This table gives calculated values of the shear modulus, transverse speed of sound, formation energy and elastic constant C13 for 17 crystals that contain chlorine. All values come from PET-OMat-S calculations run in UPET.

| crystal | shear modulus (GPa) | transverse speed of sound (km/s) | formation energy (eV/atom) | C13 (GPa) |
|---|---|---|---|---|
| Zr2NCl (P-6m2) | 80 | 3.578 | −1.193 | 29.78 |
| BaHfCCl (R3m) | 40 | 2.348 | −0.864 | 26.80 |
| Co2NCl (P3m1) | 29 | 2.329 | −0.015 | 49.59 |
| Pt2NCl (P-4m2) | 24 | 1.429 | 0.295 | 108.11 |
| Sc2TiS4Cl2 (I4/mmm) | 22 | 3.183 | −1.540 | 12.09 |
| Ca2PCl (R-3m) | 20 | 2.907 | −1.745 | 16.82 |
| NaLiCl2 (P4/mmm) | 17 | 2.855 | −1.922 | 15.99 |
| CdPb2Cl6 (P-31m) | 11 | 1.546 | −1.281 | 26.02 |
| Cd2PCl (P3m1) | 10 | 1.566 | −0.452 | 9.00 |
| Li3AuCl4 (I4/mmm) | 10 | 1.602 | −1.442 | 23.28 |
| MnCdAsCl (R3m) | 8 | 1.371 | −0.295 | 22.45 |
| Cs2HfPCl (P-6m2) | 7 | 1.239 | −0.801 | 8.52 |
| Cs3SbAsCl9 (P3m1) | 5 | 1.305 | −1.566 | 6.15 |
| Ag3AuCl4 (I4/mmm) | 5 | 0.896 | −0.412 | 33.21 |
| NaAuCl2 (P4/mmm) | 5 | 0.936 | −0.960 | 34.08 |
| CsRbICl (P4mm) | 4 | 1.162 | −1.842 | 4.14 |
| Cs2MoBr3Cl3 (R3m) | 4 | 1.047 | −1.485 | 5.05 |

As a tendency, a crystal with a higher transverse speed of sound also has a higher shear modulus. Not every pair fits. Take Sc2TiS4Cl2 (transverse speed of sound 3.183 km/s, shear modulus 22 GPa) and BaHfCCl (transverse speed of sound 2.348 km/s, shear modulus 40 GPa): Sc2TiS4Cl2 has the higher transverse speed of sound, yet its shear modulus is lower. Averaged over the 4 crystals that contain caesium, the transverse speed of sound comes to 1.188 km/s. The other crystals average 2.042 km/s. Whether all of these crystals can be made is not something these calculations can show. Some exist only as computed structures.